**Calculation results for crystals of space group I-4, formation energy, lattice parameter a and effective hole mass**

Below are 12 crystals of space group I-4. For each, the formation energy, lattice parameter a and effective hole mass were calculated. The calculations used SCAN in VASP.

| crystal | formation energy (eV/atom) | a (Å) | hole mass (mₑ) |
|---|---|---|---|
| Y2AlGaN4 | -1.352 | 5.41 | 1.2 |
| GaInHgTe4 | -0.318 | 6.10 | 0.2 |
| Sc2CdS4 | -1.558 | 5.68 | 2.5 |
| YGa2InN4 | -0.703 | 4.89 | 1.3 |
| BaWMoPbO8 | -2.440 | 5.53 | 2.8 |
| ZrHf2TiO8 | -3.739 | 5.00 | 1.6 |
| Sc2AlGaN4 | -1.449 | 4.70 | 2.6 |
| ZrHfTiGeO8 | -3.255 | 4.91 | 2.1 |
| AlGaIn2N4 | -0.600 | 4.73 | 0.4 |
| MgCdGe2As4 | -0.228 | 5.95 | 0.1 |
| NaGa2AgTe4 | -0.436 | 6.60 | 0.3 |
| YScGa2N4 | -1.121 | 4.87 | 1.9 |

The formation energy ranges from -3.739 eV/atom for ZrHf2TiO8 to -0.228 eV/atom for MgCdGe2As4. In most pairs of crystals, the one with the higher formation energy has the smaller effective hole mass. Sc2AlGaN4 and ZrHf2TiO8 break the tendency. With -1.449 eV/atom, the formation energy of Sc2AlGaN4 is higher than the -3.739 eV/atom of ZrHf2TiO8. Its effective hole mass, 2.6 mₑ, is larger than the 1.6 mₑ of ZrHf2TiO8. Averaged over the 3 crystals that contain oxygen, the formation energy is -3.145 eV/atom. Averaged over the others, it is -0.863 eV/atom.